The table below lists the elastic constant C11, shear modulus and band gap of 9 crystals of four elements, all calculated with PBEsol in VASP.

| crystal | C11 (GPa) | shear modulus (GPa) | band gap (eV) |
|---|---|---|---|
| LuGa2BiO6 (P4/mmm) | 335.90 | 99 | 2.0 |
| MgInHC (P4/mmm) | 187.87 | 52 | 0.0 |
| Al4GaSb2As3 (I-4m2) | 117.94 | 35 | 0.6 |
| AlGa3As2N2 (P-4m2) | 215.01 | 60 | 0.0 |
| BaTi2SnO6 (Fm-3m) | 314.87 | 105 | 1.4 |
| Al4SbAs2P (I-42m) | 104.52 | 38 | 1.1 |
| CsTiTlBr6 (P3m1) | 25.92 | 3 | 1.5 |
| Mg3ZnSi2O8 (P-3m1) | 171.11 | 53 | 4.0 |
| Ba2CdWO6 (Fm-3m) | 223.13 | 57 | 3.0 |

LuGa2BiO6 came out with the highest elastic constant C11 (335.90 GPa), while CsTiTlBr6 had the lowest elastic constant C11 (25.92 GPa). Crystals with a higher shear modulus mostly had a higher elastic constant C11 as well. AlGa3As2N2 and Ba2CdWO6 were one exception. Although AlGa3As2N2 had the higher shear modulus (60 GPa, against 57 GPa for Ba2CdWO6), its elastic constant C11 of 215.01 GPa was lower than the 223.13 GPa of Ba2CdWO6. Averaged over the 4 crystals that contain oxygen, the elastic constant C11 was 261.25 GPa, against 130.25 GPa for the rest.